Listed below are the mean nearest-neighbour distance and density of 9 crystals that contain sulfur, as calculated with PET-OMat-S in UPET 0.3.1. The column with the mean atomic mass needs no calculation, since the formula alone determines it.

```
crystal     structure  mean nearest-neighbour distance (Å)  mean atomic mass (u)  density (g/cm³)
Be2CdHgS4        P3m1                                2.255                  57.4              4.7
Mn2HgS3          Imm2                                2.452                  67.8              4.8
TaCu3Te2S2       Cmm2                                2.411                  86.4              6.0
Cu2B2Te3S          C2                                2.169                  70.4              5.9
Hf2Si2TeS        P4mm                                2.672                  95.5              8.1
TiCrS2          P-3m1                                2.465                  41.0              4.5
Si3SnS8            C2                                2.168                  38.3              2.5
Sr4HgSnS6       P-3m1                                2.961                  71.8              4.5
CdPb3Se2S2        R3m                                2.952                 119.5              7.4
```

Crystals with a higher mean atomic mass mostly have a higher density as well. Sr4HgSnS6 and Mn2HgS3 go against this tendency. With a mean atomic mass of 71.8 u, Sr4HgSnS6 is above Mn2HgS3 (67.8 u), while the density of Sr4HgSnS6, 4.5 g/cm³, is lower than that of Mn2HgS3, 4.8 g/cm³.

Although the atoms of Sr4HgSnS6 are heavier, it is the less dense of the two. The reason is that they take up more room: a volume per atom of 26.453 Å³ against 23.681 Å³ for Mn2HgS3. Density is mean atomic mass over volume per atom, so the extra room more than makes up for the heavier atoms. Looking at the density column, the values range from 2.5 g/cm³ for Si3SnS8 up to 8.1 g/cm³ for Hf2Si2TeS.

A calculation of this kind doesn't tell us whether a crystal can be made. Some of the crystals listed here exist only on paper.